Below are 13 crystals that contain sodium. For each, the table gives bulk modulus, formation energy and transverse speed of sound as calculated with PBEsol in VASP 6.6.1.

| crystal | bulk modulus (GPa) | formation energy (eV/atom) | transverse speed of sound (km/s) |
|---|---|---|---|
| NaC (I4_1/acd) | 31.0 | 0.292 | 3.09 |
| KNa2N9 (C2/m) | 23.1 | −0.204 | 1.77 |
| KNa2Bi (Heusler) | 18.1 | −0.402 | 1.73 |
| Na2LiSb (P6_3mc) | 20.5 | −0.441 | 1.63 |
| Na3Li3Sb2 (P-6m2) | 24.2 | −0.472 | 2.13 |
| NaIO4 (I4_1/a) | 31.4 | −0.770 | 1.95 |
| Na3AsS3 (R3c) | 24.4 | −0.848 | 2.26 |
| NaAgBr2 (P4/mmm) | 35.8 | −1.022 | 1.55 |
| Na2AgI3 (P-3m1) | 23.6 | −1.030 | 1.42 |
| NaLiSi4N6 (Cm) | 174.3 | −1.222 | 6.18 |
| NaLi2Y3S6 (C2/m) | 50.4 | −1.894 | 3.10 |
| Na4HF3 (Pm-3m) | 42.6 | −2.087 | 3.41 |
| NaTiO2 (R-3m) | 134.5 | −2.558 | 4.62 |

A higher transverse speed of sound mostly goes with a higher bulk modulus in this table. An example that breaks the trend is Na3Li3Sb2, whose transverse speed of sound of 2.13 km/s is higher than the 1.55 km/s of NaAgBr2, but whose bulk modulus of 24.2 GPa is lower than the 35.8 GPa of NaAgBr2.